The volume per atom and density of 9 crystals of space group Im-3m were calculated with PBE in VASP 6.6.1 and are gathered in the table that follows. No calculation lies behind the mean atomic mass, which is determined by the composition given in the formula.

| crystal | volume per atom (Å³) | mean atomic mass (u) | density (g/cm³) |
|---|---|---|---|
| La4H | 28.56 | 111 | 6.47 |
| PdGe4 | 21.28 | 79 | 6.20 |
| WSi4 | 17.88 | 59 | 5.50 |
| Ge4I | 29.06 | 83 | 4.77 |
| P3C | 11.90 | 26 | 3.66 |
| Na3TlCl4 | 24.36 | 52 | 3.54 |
| Si4F | 16.55 | 26 | 2.64 |
| SiB4 | 9.36 | 14 | 2.53 |
| AlH4 | 7.11 | 6 | 1.45 |

The largest volume per atom in the set belongs to Ge4I (29.06 Å³), and the smallest belongs to AlH4 (7.11 Å³). Crystals with a larger volume per atom tend to have a higher mean atomic mass as well, though the trend is not strict. Compare Ge4I with La4H. The former has the larger volume per atom, 29.06 Å³ against 28.56 Å³, but its mean atomic mass is lower, 83 u against 111 u.